### Sheets that contain oxygen: calculated ionisation energy, net spin moment per atom and energy above the bulk

For 8 sheets that contain oxygen, the ionisation energy, net spin moment per atom and energy above the bulk were calculated with rev-vdW-DF2 using VASP, and the results are collected in the table.

```
crystal             form  ionisation energy (eV)  net moment per atom (μB)  energy above the bulk (J/m²)
NiCl2O8         2 layers                    8.12                      0.18                          0.14
V2NiO6          2 layers                    6.49                      0.22                          0.28
NiH2O2          2 layers                    2.59                      0.40                          0.55
NiPO3       single layer                    7.49                      0.40                          0.36
Cr3AlCl4O4  single layer                    5.84                      0.75                          0.22
MnH2O2      single layer                    2.14                      1.00                          0.48
CrBrO       single layer                    5.41                      1.00                          0.24
CrClO           2 layers                    5.80                      1.00                          0.23
```

- Splitting the table gave a mean net spin moment per atom of 0.30 μB for the 4 crystals that contain nickel and of 0.94 μB for the rest.
- Crystals with a larger net spin moment per atom mostly had a lower ionisation energy.
- The tendency did not hold for CrClO and NiH2O2. Although the net spin moment per atom of CrClO was larger (1.00 μB, compared with 0.40 μB), its ionisation energy came out higher (5.80 eV, compared with 2.59 eV).